The table below lists the defect formation energy, outward shift of the neighbours, maximum gap near the Fermi level and maximum shift of a host atom of 10 chlorine vacancies. I calculated all values with PBEsol in Quantum ESPRESSO 7.5.

```
crystal,crystal structure,defect,defect formation energy (eV),mean outward shift of neighbours (Å),max. gap near the Fermi level (eV),max. shift of a host atom (Å)
Ba2CuClO2,R-3m,"Cl vacancy, cell of 23 atoms",4.491,0.00,1.124,0.0
Li3ClO,Pm-3m,"Cl vacancy, cell of 39 atoms",4.458,-0.01,2.363,0.0
Sr3AsCl3,Pm-3m,"Cl vacancy, cell of 27 atoms",4.550,0.03,0.820,0.0
CaCl2,fluorite,"Cl vacancy, cell of 23 atoms",4.335,-0.01,3.897,0.1
PbCl2,fluorite,"Cl vacancy, cell of 23 atoms",3.260,0.04,2.819,0.1
BaCl2,Pnma,"Cl vacancy (12-fold site), cell of 23 atoms",4.293,-0.06,3.970,0.1
K2PdCl4,P4/mmm,"Cl vacancy, +0.75% biaxial strain in the (001) plane, cell of 27 atoms",2.507,0.11,1.697,0.2
Cs2SbCl6,I4_1/amd,"Cl vacancy (site 3 of 4), cell of 35 atoms",1.014,-0.19,2.169,0.3
NaMnCl3,R-3,"Cl vacancy, cell of 29 atoms",3.694,0.30,1.508,0.5
CsAuCl3,I4/mmm,"Cl vacancy (site 1 of 2), cell of 29 atoms",1.947,0.00,0.978,0.5
```

On the whole, defect formation energy falls as maximum shift of a host atom rises in this table, though not in every case. There are exceptions, such as the Cl vacancy in NaMnCl3 and the Cl vacancy in K2PdCl4: the Cl vacancy in NaMnCl3 has the larger maximum shift of a host atom (0.5 Å against 0.2 Å), yet its defect formation energy is higher (3.694 eV against 2.507 eV). The defect energies are for neutral defects, with atoms exchanged with the pure elements.